For 6 crystals of space group I4_1/a that contain oxygen, we calculated effective electron mass, formation energy and lattice parameter a with PBE in Quantum ESPRESSO. The results are in the table.

```
crystal  electron mass (mₑ)  formation energy (eV/atom)  a (Å)
MgCu2O4               2.417                     -1.0976   5.44
NbAlO4                1.828                     -2.7343   4.79
BiVO4                 1.135                     -1.9469   5.17
ZrHfO4                0.866                     -3.4061   5.11
ZrGeO4                0.849                     -2.5278   4.91
NaIO4                 0.552                     -0.6298   5.45
```

The lattice parameter a and the formation energy mostly go together: a larger lattice parameter a usually means a higher formation energy. Compare ZrHfO4 and NbAlO4. ZrHfO4 has a larger lattice parameter a (5.11 Å, against 4.79 Å for NbAlO4), but a lower formation energy (-3.4061 eV/atom, against -2.7343 eV/atom). Across the table, the lattice parameter a ranges from 4.79 Å for NbAlO4 to 5.45 Å for NaIO4.